## Maximum zone-centre phonon frequency without LO shift, lattice parameter c and heat capacity at 300 K across crystals of space group Cmmm

Calculations with PBEsol in Quantum ESPRESSO 7.5 supplied the maximum zone-centre phonon frequency without LO shift, lattice parameter c and heat capacity at 300 K shown for the 9 crystals of space group Cmmm in this table.

```
crystal    max. phonon at Γ, no LO shift (cm⁻¹)   c (Å)  isobaric heat capacity at 300 K (J/(K·mol of atoms))
Si2SnPbO8                                 794.9  5.9913                                                    18
Si2GeSnO8                                 861.2  5.7482                                                    17
Si3SnO8                                   894.1  5.6663                                                    16
Si3GeO8                                   904.2  5.4678                                                    15
WMo                                       253.5  4.4480                                                    24
TaMo                                      226.8  4.4364                                                    24
NbAl                                      320.3  4.2199                                                    23
TaAl                                      308.6  4.1920                                                    23
VAl                                       336.8  4.0281                                                    22
```

The 4 crystals that contain oxygen have a mean heat capacity at 300 K of 16 J/(K·mol of atoms), while the remaining ones average 23 J/(K·mol of atoms). On the whole, the heat capacity at 300 K runs against the maximum zone-centre phonon frequency without LO shift. Where the maximum zone-centre phonon frequency without LO shift is higher, the heat capacity at 300 K is usually lower.